Crystals that contain nitrogen and their effective hole mass, band gap and density

Here we have 11 crystals that contain nitrogen, and for each one the table lists the effective hole mass, band gap and density, which we calculated with PBE+D3(BJ) in the unnamed code.

```
crystal   structure  hole mass (mₑ)  band gap (eV)  density (g/cm³)
ZrPbN2         P3m1            0.72          0.898            6.928
InB5P3N3       Amm2            0.14          0.428            3.183
AlB3P2N2       Pmm2            0.35          0.558            2.449
GaB5P3N3       Amm2            0.18          0.514            2.804
B4PN3         P-6m2            0.07          0.306            2.274
TiPbN2         P3m1            0.48          0.423            6.888
SiGeN2         P3m1            0.52          1.462            4.054
AlB3PN3        Pmm2            0.79          1.462            2.466
HfPbN2         P3m1            0.72          1.031            8.856
AlB5P3N3       Amm2            0.19          0.535            2.392
GaB3P2N2       Pmm2            0.36          0.538            3.066
```

For effective hole mass, the two ends are AlB3PN3 at 0.79 mₑ and B4PN3 at 0.07 mₑ. There's a tendency here. Where the effective hole mass is larger, the band gap is usually larger as well.

Against the trend, TiPbN2 has a larger effective hole mass than AlB5P3N3, 0.48 mₑ against 0.19 mₑ, and a band gap that is smaller, 0.423 eV against 0.535 eV. The 3 crystals that contain lead have a mean effective hole mass of 0.64 mₑ, and the rest have one of 0.33 mₑ. If we go down the group in the series AlB5P3N3 0.19 mₑ, GaB5P3N3 0.18 mₑ, InB5P3N3 0.14 mₑ, the effective hole mass keeps falling.